Point defects in crystals that contain germanium and their calculated substitution energy, distance to the site's neighbours and change in volume per atom

The table lists the substitution energy, distance to the site's neighbours and change in volume per atom of 8 point defects in crystals that contain germanium, calculated with r2SCAN in the unnamed plane-wave code.

| crystal | crystal structure | defect | substitution energy (eV) | mean distance to neighbours (Å) | change in volume (%) |
|---|---|---|---|---|---|
| GeSnSb2Te5 | Cm | Cl-doped, cell of 36 atoms | −1.043 | 3.15 | 0.3 |
| GeSn | wurtzite | Pb-doped, cell of 36 atoms | 0.431 | 2.72 | 0.5 |
| Ge3Sn | R3m | In-doped, cell of 28 atoms | 0.735 | 2.68 | 1.6 |
| SiGe7 | Pmn2_1 | Sb-doped, cell of 32 atoms | 0.800 | 2.64 | 2.8 |
| Cu2GeS3 | Imm2 | Cl-doped, cell of 30 atoms | 0.453 | 2.56 | 2.0 |
| LaCu2Ge2 | I4/mmm | Ru-doped, cell of 25 atoms | 0.118 | 2.45 | 0.6 |
| ZnGeN2 | Pna2_1 | Au-doped, cell of 32 atoms | 4.425 | 2.24 | 2.0 |
| Hf3Ge3N8 | Imm2 | O-doped, cell of 28 atoms | −2.313 | 2.14 | 0.4 |

In general, the substitution energy is higher where the change in volume per atom is larger, although the trend is not strict. Sb-doped SiGe7 and Au-doped ZnGeN2 run against this tendency. The change in volume per atom of Sb-doped SiGe7 is larger (2.8 % against 2.0 %), yet its substitution energy is lower (0.800 eV against 4.425 eV). The change in volume per atom ranges from 0.3 % for Cl-doped GeSnSb2Te5 to 2.8 % for Sb-doped SiGe7.